The table collects RPBE results from PySCF for the maximum atomic spin moments of 8 crystals of two elements. Before these calculations, the crystal structures are relaxed with PBE. The mean atomic mass follows from the formula alone and is not a result of the calculations.

```
crystal   structure  mean atomic mass (u)  max. spin moment of an atom (μB)
Gd2O3         P-3m1                  72.5                             6.991
FePd3    Cu3Au type                  93.8                             3.496
FePt3    Cu3Au type                 160.3                             3.488
FeNi3    Cu3Au type                  58.0                             3.100
FeCo3    Cu3Au type                  58.2                             2.779
ErSb      rock salt                 144.5                             2.615
CrB2         P6/mmm                  24.5                             1.723
NiPd         P4/mmm                  82.6                             0.904
```

We find no clear connection between the maximum atomic spin moment and the mean atomic mass of these crystals. The maximum atomic spin moment ranges from 0.904 μB for NiPd to 6.991 μB for Gd2O3.